All values of volume per atom and longitudinal speed of sound in the table refer to 18 crystals that contain thallium and were computed with SevenNet at the SevenNet-0 level.

```
crystal	volume per atom (Å³)	longitudinal speed of sound (km/s)
YTlO3 (R32)	15.044	4.713
Zr2TlC (P6_3/mmc)	18.946	4.215
NaZn2TlF6 (Pmm2)	14.174	4.203
Zr3Tl (Pm-3n)	23.032	3.584
LiTlF4 (R-3m)	12.757	3.519
TlCu2BSe4 (I-4)	21.707	3.475
ScTlS2 (P6_3/mmc)	23.446	3.425
CsTlF3 (cubic perovskite)	22.071	3.171
InTlS2 (P6_3/mmc)	24.787	3.161
AlIn3Tl2Sb6 (C222)	36.418	2.988
KTiTlF6 (P3m1)	16.690	2.801
TlBiF4 (P-42_1m)	22.802	2.671
KTlSnF6 (P3m1)	17.457	2.662
CsTlPb2F6 (R3)	22.549	2.539
Tl2PBr (P4/mmm)	25.213	2.467
CsTlBr3 (cubic perovskite)	40.580	2.380
TlBiTe2 (R-3m)	36.353	2.352
CsTlI3 (cubic perovskite)	49.387	1.736
```

In general, a larger volume per atom goes along with a lower longitudinal speed of sound in this set. For Zr3Tl and KTiTlF6 the tendency does not hold. With 23.032 Å³, the volume per atom of Zr3Tl is larger than the 16.690 Å³ of KTiTlF6, yet its longitudinal speed of sound, 3.584 km/s, is higher than 2.801 km/s. A further exception concerns ScTlS2 and KTlSnF6: although ScTlS2 has the larger volume per atom (23.446 Å³ against 17.457 Å³), its longitudinal speed of sound of 3.425 km/s is higher than the 2.662 km/s found for KTlSnF6. Among the crystals in the table, CsTlI3 has the largest volume per atom (49.387 Å³), whereas LiTlF4 has the smallest (12.757 Å³). The 4 crystals that contain caesium have a mean volume per atom of 33.647 Å³, while the remaining ones average 22.059 Å³. Some of these crystals exist only on paper, and calculations of this kind cannot show whether all of them can be made.